# Calculated Poisson's ratio and transverse speed of sound of crystals that contain tin

Below are the Poisson's ratio and transverse speed of sound of 17 crystals that contain tin. None of these numbers comes from experiment. They were all calculated in MACE 0.3.16 at the MACE-MPA-0 level.

| crystal | Poisson's ratio | transverse speed of sound (km/s) |
|---|---|---|
| InCu3Au3Sn5 (P3m1) | 0.3834 | 1.355 |
| GeSn2Pb3 (Imm2) | 0.3710 | 1.060 |
| Mn3Cu2AuSn2 (Pm) | 0.3192 | 1.847 |
| ZnCdSn2Sb4 (Aem2) | 0.3680 | 1.437 |
| ZrSi3GeSnN8 (Pm) | 0.3299 | 3.085 |
| Si8GeSn3 (P31m) | 0.2979 | 2.949 |
| GeSnTeSe (R3m) | 0.2938 | 1.534 |
| AuPdSn2 (P-31m) | 0.3798 | 1.452 |
| GaIn10Sn (C2) | 0.4668 | 0.576 |
| Mg2Zn9SnO12 (P31m) | 0.3985 | 2.196 |
| Mg2SiSnO6 (Cc) | 0.2565 | 3.451 |
| CoCu2AuSn4 (P2/m) | 0.3309 | 1.824 |
| Hf2GeSnO8 (Cmmm) | 0.2782 | 3.532 |
| SiGeSn2O8 (Immm) | 0.2645 | 4.278 |
| SrCaSn2O6 (P4/mmm) | 0.2616 | 3.840 |
| Ni3Cu3Sn2 (Pmm2) | 0.3400 | 2.262 |
| Ga2Cd3SnO8 (Cm) | 0.3744 | 2.366 |

A rough rule holds in this set. A higher Poisson's ratio tends to come with a lower transverse speed of sound. Treat it as a tendency only. Here is a case that breaks the rule. Mg2Zn9SnO12 has a Poisson's ratio of 0.3985, ZnCdSn2Sb4 one of 0.3680. So the Poisson's ratio is higher for Mg2Zn9SnO12. Its transverse speed of sound is 2.196 km/s, though, and that is higher than 1.437 km/s for ZnCdSn2Sb4.